# Crystals that contain titanium: calculated densities of states near the Fermi level

Using VASP, we computed the densities of states near the Fermi level of 10 crystals that contain titanium at the BLYP level. The results are listed in the table. The geometries underlying these results were relaxed with r2SCAN in a preceding step. The mean atomic mass is determined by the composition and is therefore not an outcome of the calculations.

\begin{tabular}{lrrr}
\hline
crystal & structure & mean atomic mass (u) & DOS within 0.2 eV of the Fermi level (states/eV per atom) \\
\hline
TiRu & CsCl type & 74.5 & 0.295 \\
Sr2Ti2Sb2OF2 & I4/mmm & 63.2 & 0.431 \\
Ti2Nb2CN3 & P4mm & 41.9 & 0.434 \\
TiTaSi4 & Amm2 & 56.9 & 0.445 \\
TiCrC2 & R-3m & 31.0 & 0.538 \\
TiAl2 & Pmmn & 33.9 & 0.717 \\
ZrTiGe & P-62m & 70.6 & 0.726 \\
TiMoSiC & R3m & 46.0 & 0.789 \\
TiVGe & P-62m & 57.1 & 0.846 \\
Ti3Sn & P6\_3/mmc & 65.6 & 1.150 \\
\hline
\end{tabular}

We find no evident connection between the mean atomic mass and the density of states near the Fermi level for this set of crystals. TiTaSi4 and TiVGe have nearly the same mean atomic mass (56.9 u and 57.1 u) but clearly different values of the density of states near the Fermi level (0.445 states/eV per atom and 0.846 states/eV per atom).